### Crystals of space group I4mm: density and volume per atom

We ran r2SCAN calculations in GPAW 26.7.0 on 9 crystals of space group I4mm, and the table shows the resulting density and volume per atom. While the other values are calculated, the mean atomic mass is read off from the composition given by the formula.

| crystal | density (g/cm³) | volume per atom (Å³) | mean atomic mass (u) |
|---|---|---|---|
| LaRhSi3 | 6.0 | 18.105 | 65.2 |
| SrPtSi3 | 6.6 | 18.606 | 73.4 |
| Cu8Si3Ge | 7.1 | 13.012 | 55.4 |
| LaGa3Cu | 7.1 | 19.149 | 82.3 |
| LaRhGe3 | 7.7 | 19.846 | 91.9 |
| LaRhSn3 | 7.9 | 25.130 | 119.6 |
| SrPtGe3 | 8.1 | 20.595 | 100.1 |
| MnCrGa | 8.2 | 11.877 | 58.9 |
| CuAgSn | 9.0 | 17.788 | 96.7 |

Looking at the volume per atom, the values span from 11.877 Å³ for MnCrGa to 25.130 Å³ for LaRhSn3. There is a general tendency for the volume per atom to be larger in crystals whose mean atomic mass is higher, with some exceptions. The tendency does not hold for CuAgSn and SrPtSi3. Although the mean atomic mass of CuAgSn is higher (96.7 u against 73.4 u), its volume per atom is smaller than that of SrPtSi3 (17.788 Å³ against 18.606 Å³). A clean trend appears in the series LaRhSi3 18.105 Å³, LaRhGe3 19.846 Å³, LaRhSn3 25.130 Å³: as one element is exchanged for the next one down its group, the volume per atom goes up at each step.